# Table of minimum optical phonon frequency, longitudinal speed of sound and mean nearest-neighbour distance for crystals of four elements

For 11 crystals of four elements, the minimum optical phonon frequency, longitudinal speed of sound and mean nearest-neighbour distance were calculated with EAM using LAMMPS and are given below.

| crystal | min. optical phonon at Γ (cm⁻¹) | longitudinal speed of sound (km/s) | mean nearest-neighbour distance (Å) |
|---|---|---|---|
| Fe3Co3Ni4Pd2 (Cm) | 74 | 4.9 | 2.530 |
| Fe2Ni8PdPt (P2/m) | 62 | 5.0 | 2.485 |
| CoNi4PdPt2 (Pmmm) | 89 | 4.5 | 2.527 |
| TiNiWMo (F-43m) | 180 | 5.3 | 2.708 |
| FeCoNiPt (Pmmm) | 147 | 4.4 | 2.544 |
| FeCo2Ni4Au (Pmm2) | 106 | 4.7 | 2.512 |
| AlNiWMo (F-43m) | 158 | 4.5 | 2.718 |
| Fe3CoNi4Pt4 (Pmm2) | 67 | 4.3 | 2.536 |
| Fe3CoNiPt (P3m1) | 126 | 5.2 | 2.424 |
| Fe2Co2NiPd3 (P2/m) | 47 | 4.9 | 2.584 |
| Fe3CoNi5Pt3 (Pmmm) | 76 | 4.4 | 2.509 |

In this set, Fe3CoNi4Pt4 has the lowest longitudinal speed of sound, 4.3 km/s, and TiNiWMo the highest, 5.3 km/s. A plot of the mean nearest-neighbour distance against the longitudinal speed of sound would show no clear trend for this set.